The mean nearest-neighbour distance and formation energy of 15 crystals that contain rubidium were calculated with PBEsol. The program was the unnamed code. The results are in the table. The mean atomic mass needs no calculation of the crystal. The formula is enough.

<table>
<tr><th>crystal</th><th>structure</th><th>mean nearest-neighbour distance (Å)</th><th>mean atomic mass (u)</th><th>formation energy (eV/atom)</th></tr>
<tr><td>RbBi2</td><td>cubic Laves</td><td>3.564</td><td>167.81</td><td>-0.3083</td></tr>
<tr><td>RbTlPb2I6</td><td>P4/mmm</td><td>3.343</td><td>146.56</td><td>-0.8571</td></tr>
<tr><td>RbAuI3</td><td>C2/m</td><td>2.855</td><td>132.63</td><td>-0.8500</td></tr>
<tr><td>RbFe2Bi2</td><td>I4/mmm</td><td>2.799</td><td>123.02</td><td>0.1067</td></tr>
<tr><td>CsRbSnI6</td><td>F-43m</td><td>3.135</td><td>122.05</td><td>-1.1037</td></tr>
<tr><td>RbSnI3</td><td>cubic perovskite</td><td>3.328</td><td>116.98</td><td>-1.0451</td></tr>
<tr><td>RbPbBr3</td><td>Pnma</td><td>3.062</td><td>106.48</td><td>-1.3950</td></tr>
<tr><td>RbAuBr3</td><td>C2/m</td><td>2.665</td><td>104.43</td><td>-0.9770</td></tr>
<tr><td>Rb3K3Bi2</td><td>P-6m2</td><td>3.650</td><td>98.96</td><td>-0.3620</td></tr>
<tr><td>Rb2OsBr6</td><td>Fm-3m</td><td>2.739</td><td>93.40</td><td>-1.0524</td></tr>
<tr><td>RbCd4P3</td><td>R-3m</td><td>2.690</td><td>78.50</td><td>-0.1808</td></tr>
<tr><td>RbCuBr3</td><td>Pbcn</td><td>2.656</td><td>77.75</td><td>-0.9986</td></tr>
<tr><td>RbGe2AsBr2</td><td>P-6m2</td><td>2.954</td><td>77.58</td><td>-0.6024</td></tr>
<tr><td>RbLiCuBr4</td><td>I-4m2</td><td>2.582</td><td>67.94</td><td>-1.0317</td></tr>
<tr><td>RbSrCO3F</td><td>P-6m2</td><td>1.841</td><td>36.01</td><td>-2.4865</td></tr>
</table>

Sort the crystals by mean nearest-neighbour distance. The mean atomic mass then mostly grows as well. So a larger mean nearest-neighbour distance tends to mean a higher mean atomic mass. Compare Rb3K3Bi2 and RbAuI3. The mean nearest-neighbour distance is larger for Rb3K3Bi2, 3.650 Å against 2.855 Å. Still, the mean atomic mass of Rb3K3Bi2 is lower, 98.96 u against 132.63 u. Of all the crystals, Rb3K3Bi2 has the largest mean nearest-neighbour distance. It is 3.650 Å. At the other end stands RbSrCO3F, with 1.841 Å.